This table contains calculated minimum direct gap and effective hole mass for 10 crystals of space group I-4m2 that contain phosphorus. Method: r2SCAN. Program: GPAW. The crystal structures were relaxed beforehand with PBEsol. Mean atomic masses are taken from the formulas, not from the calculations.

```
crystal    mean atomic mass (u)  minimum direct gap (eV)  hole mass (mₑ)
In3As2P                    87.5                      0.4           0.077
Al2InAs2P                  58.3                      1.7           0.249
AlGa2As2P                  57.9                      1.8           0.208
Ga2InP3                    57.9                      1.7           0.218
BaLiGaP2                   55.2                      0.8           0.316
Al3As2P                    43.6                      2.2           0.298
Al2InP3                    43.6                      2.1           0.314
Al2GaAsP2                  43.4                      2.1           0.284
AlGa2P3                    43.2                      2.1           0.273
AlB2PN2                    17.9                      1.5           0.378
```

A higher mean atomic mass mostly goes with a smaller effective hole mass in this set. Against the trend, BaLiGaP2, although its mean atomic mass (55.2 u) is higher than that of AlGa2P3 (43.2 u), has an effective hole mass of 0.316 mₑ, which is larger than the 0.273 mₑ of AlGa2P3. The largest effective hole mass in the table belongs to AlB2PN2 (0.378 mₑ), the smallest effective hole mass to In3As2P (0.077 mₑ).